**Maximum gap near the Fermi level and change in volume per atom of point defects in crystals that contain vanadium**

Here are 15 point defects in crystals that contain vanadium together with their maximum gap near the Fermi level and change in volume per atom. These values are calculated, not measured: the method is PBE, and the program is VASP.

\begin{tabular}{lrrrr}
\hline
crystal & crystal structure & defect & max. gap near the Fermi level (eV) & change in volume (\%) \\
\hline
VInB2O6 & R-3 & Pb-doped, cell of 40 atoms & 0.719 & 5.977 \\
CaV2O6 & C2/m & 25\% Mo & 2.465 & 2.935 \\
Ta3VO10 & Pm & 5\% Cl & 1.413 & 2.799 \\
LaVO4 & I4\_1/amd & Sn-doped, cell of 36 atoms & 3.006 & 1.898 \\
TiVO3 & R3c & Zr-doped, cell of 40 atoms & 0.327 & 1.669 \\
LiMgVO4 & Cmcm & N-doped, cell of 28 atoms & 2.067 & 1.185 \\
V3Sb3N8 & R3 & C-doped, cell of 28 atoms & 0.383 & 0.914 \\
VInO4 & Cmcm & 25\% Sn & 2.435 & 0.657 \\
GdVO4 & I4\_1/amd & 16.7\% Ge & 2.886 & 0.304 \\
TaVO5 & Pmm2 & 10\% N & 0.363 & 0.292 \\
KVH3 & cubic perovskite & Mo-doped, cell of 40 atoms & 1.110 & 0.175 \\
Hf2TiVO8 & Pm & Nb-doped, cell of 24 atoms & 2.554 & -0.125 \\
KVCu2Se4 & Ama2 & 12.5\% Co & 0.393 & -0.259 \\
V2Zn3O8 & Cmce & Li-doped, cell of 26 atoms & 2.785 & -0.664 \\
VBi2AsO8 & I-4 & Cd-doped, cell of 24 atoms & 2.333 & -2.393 \\
\hline
\end{tabular}

In this set of crystals, knowing the change in volume per atom tells us little about the maximum gap near the Fermi level. The mean maximum gap near the Fermi level is 1.946 eV for the 12 crystals that contain oxygen and 0.629 eV for those that do not. If we sort by maximum gap near the Fermi level, Sn-doped LaVO4 comes out on top with 3.006 eV and Zr-doped TiVO3 ends up last with 0.327 eV.